The table below lists the surface energy and mean nearest-neighbour distance of 10 films with (001) faces, calculated with SevenNet-l3i5 in SevenNet.

| crystal | crystal structure | film | surface energy (J/m²) | mean nearest-neighbour distance (Å) |
|---|---|---|---|---|
| TlBr(001) | rock salt | 13.5 Å | 0.1 | 3.21 |
| GaInBi2(001) | P4_2/nmc | 4.9 Å | 0.1 | 2.97 |
| LaSi(001) | Pnma | 11.9 Å | 0.8 | 2.76 |
| PdSb2(001) | Pa-3 | 12.9 Å | 0.4 | 2.70 |
| WSi2(001) | I4/mmm | 15.7 Å | 1.8 | 2.63 |
| Ti2Si3Ge(001) | P2/c | 8.6 Å | 1.6 | 2.56 |
| Ga2O3(001) | C2/m | 22.9 Å | 1.0 | 1.88 |
| NiWO4(001) | P2/c | 5.0 Å | 1.1 | 1.83 |
| SiGeO4(001) | P-42_1m | 16.7 Å | 2.3 | 1.81 |
| TiO2(001) | P4_2/mnm | 5.9 Å | 0.9 | 1.80 |

Of all the crystals in the table, TlBr(001) has the largest mean nearest-neighbour distance (3.21 Å) and TiO2(001) has the smallest mean nearest-neighbour distance (1.80 Å). There is a general trend for the surface energy to fall as the mean nearest-neighbour distance rises, although it does not hold for every crystal. Compare WSi2(001) and TiO2(001). The mean nearest-neighbour distance of WSi2(001) (2.63 Å) is larger than that of TiO2(001) (1.80 Å), but the surface energy of WSi2(001) (1.8 J/m²) is higher than that of TiO2(001) (0.9 J/m²). Although the mean nearest-neighbour distance of SiGeO4(001) (1.81 Å) is close to that of TiO2(001) (1.80 Å), their surface energy differs clearly, at 2.3 J/m² and 0.9 J/m².